## Table of mean nearest-neighbour distance and elastic constant C11 for crystals of space group P4/mmm that contain rhodium

The values below were calculated, not measured. They cover mean nearest-neighbour distance and elastic constant C11 for 10 crystals of space group P4/mmm that contain rhodium and were obtained with SevenNet-0 in SevenNet. The mean atomic mass was not calculated but followed from the formula.

| crystal | mean atomic mass (u) | mean nearest-neighbour distance (Å) | C11 (GPa) |
|---|---|---|---|
| TaRhIr2 | 167.1 | 2.74 | 386.2 |
| TaRhRu2 | 121.5 | 2.75 | 327.6 |
| TaCu2Rh | 102.7 | 2.69 | 198.7 |
| TaCo2Rh | 100.4 | 2.63 | 304.4 |
| Al2RhIr | 87.3 | 2.60 | 253.9 |
| Fe2Rh2N | 66.3 | 2.10 | 332.1 |
| Al2RhRu | 64.5 | 2.58 | 253.9 |
| Fe2CoRhN | 57.5 | 2.05 | 240.2 |
| Al2CoRh | 54.0 | 2.52 | 236.1 |
| Al2NiRh | 53.9 | 2.56 | 194.9 |

At the top of the range in elastic constant C11 stood TaRhIr2 with 386.2 GPa, and at the bottom Al2NiRh with 194.9 GPa. Where the mean atomic mass was higher, the elastic constant C11 was mostly higher too. Against this tendency, TaCu2Rh had a higher mean atomic mass than Al2RhRu (102.7 u and 64.5 u) but a lower elastic constant C11 (198.7 GPa and 253.9 GPa). A further case was recorded for TaCo2Rh and Fe2Rh2N. Of the two, TaCo2Rh had the higher mean atomic mass, at 100.4 u against 66.3 u. Its elastic constant C11, however, was lower: 304.4 GPa for TaCo2Rh against 332.1 GPa for Fe2Rh2N. Averaged over the 4 crystals that contain aluminium, the elastic constant C11 was 234.7 GPa. For the rest it was 298.2 GPa.